**Table of electron affinity and mean nearest-neighbour distance for films with (010) faces that contain oxygen**

The table lists the calculated electron affinity and mean nearest-neighbour distance of 9 films with (010) faces that contain oxygen, obtained with r2SCAN+D3(BJ)-ATM in the unnamed plane-wave code.

```
crystal          crystal structure    film  electron affinity (eV)  mean nearest-neighbour distance (Å)
SiGeO4(010)                 P2_1/c   4.4 Å                     5.1                                1.731
NbGaO4(010)                   P2/c  16.7 Å                     4.4                                1.894
NbVO5(010)                      Cm   9.2 Å                     4.9                                1.734
HfSiO4(010)                   Cmmm   6.5 Å                     4.9                                1.814
TaNO(010)                   P2_1/c   5.1 Å                     2.3                                1.917
Ta2O5(010)                    Cmmm  13.0 Å                     4.5                                1.925
LaTaO4(010)                   P2/c  11.3 Å                     2.6                                1.979
YNbO4(010)                    C2/c  16.4 Å                     3.6                                1.935
ScIn2Cu3O6(010)               C2/m  14.8 Å                     3.4                                1.895
```

- Among these crystals, SiGeO4(010) has the largest electron affinity, at 5.1 eV, and TaNO(010) the smallest electron affinity, at 2.3 eV.
- The crystals with a larger mean nearest-neighbour distance mostly have a smaller electron affinity.
- One exception is Ta2O5(010), whose mean nearest-neighbour distance (1.925 Å) is larger than that of ScIn2Cu3O6(010) (1.895 Å) while its electron affinity (4.5 eV) is larger than that of ScIn2Cu3O6(010) (3.4 eV).
- Averaged over the 3 crystals that contain tantalum, the electron affinity is 3.1 eV. The remaining crystals average 4.4 eV.
- With almost equal mean nearest-neighbour distance (1.917 Å vs. 1.925 Å), TaNO(010) and Ta2O5(010) still differ clearly in electron affinity (2.3 eV vs. 4.5 eV).